# Computed mean nearest-neighbour distance, surface energy and work function of films with (100) faces

Let's look at 6 films with (100) faces. We use the unnamed code with r2SCAN+D4 to calculate their mean nearest-neighbour distance, surface energy and work function, and the table sums them up.

| crystal | crystal structure | film | mean nearest-neighbour distance (Å) | surface energy (J/m²) | work function (eV) |
|---|---|---|---|---|---|
| MgZn4O5(100) | C2/m | 8.7 Å | 1.9742 | 2.476 | 4.901 |
| Ga2AgAsSe2(100) | I-4m2 | 10.0 Å | 2.4400 | 0.622 | 4.498 |
| LaInO(100) | P4/nmm | 8.1 Å | 2.5340 | 0.784 | 2.809 |
| Ba2Sr2P2O(100) | I4/mmm | 7.2 Å | 2.7599 | 0.965 | 2.521 |
| Th2Ga(100) | I4/mcm | 11.2 Å | 3.0536 | 1.690 | 2.802 |
| Sr2As(100) | I4/mmm | 4.8 Å | 3.1181 | 0.345 | 2.132 |

Of all these crystals, Sr2As(100) shows the smallest work function at 2.132 eV, while MgZn4O5(100) reaches 4.901 eV, the largest work function here. Mean nearest-neighbour distance and work function tend to pull in opposite directions here: a larger mean nearest-neighbour distance usually comes with a smaller work function. One exception shows up with Th2Ga(100) and Ba2Sr2P2O(100): Th2Ga(100) has the larger mean nearest-neighbour distance (3.0536 Å against 2.7599 Å), and still its work function is larger, 2.802 eV against 2.521 eV.